## Table of density of states near the Fermi level and net spin moment per atom for crystals that contain vanadium

All values in the table were calculated with rev-vdW-DF2 using VASP 6.6.1. They cover the density of states near the Fermi level and net spin moment per atom of 9 crystals that contain vanadium.

```
crystal   structure  DOS within 0.2 eV of the Fermi level (states/eV per atom)  net moment per atom (μB)
ZrTiVS6        P3m1                                                       0.25                      0.11
HfVSnSe6       P3m1                                                       0.35                      0.12
HfVPtSe6       P3m1                                                       0.35                      0.13
VPtS4         P-3m1                                                       0.35                      0.18
VWTe2S2       P-6m2                                                       0.43                      0.15
VPtSe4        P-3m1                                                       0.45                      0.20
HfVTe2S2       P2/m                                                       0.61                      0.20
VTe2         P6_3mc                                                       0.66                      0.26
V2Te2SeS       P3m1                                                       0.75                      0.28
```

- V2Te2SeS marks the upper end of the net spin moment per atom range with 0.28 μB, and ZrTiVS6 the lower end with 0.11 μB.
- A larger net spin moment per atom mostly goes with a higher density of states near the Fermi level.
- The trend does not hold for VPtS4 compared with VWTe2S2. With a net spin moment per atom of 0.18 μB against 0.15 μB, VPtS4 still has the lower density of states near the Fermi level, 0.35 states/eV per atom against 0.43 states/eV per atom.
- Splitting the table into the 4 crystals that contain tellurium and the rest gives mean net spin moments per atom of 0.22 μB and 0.15 μB.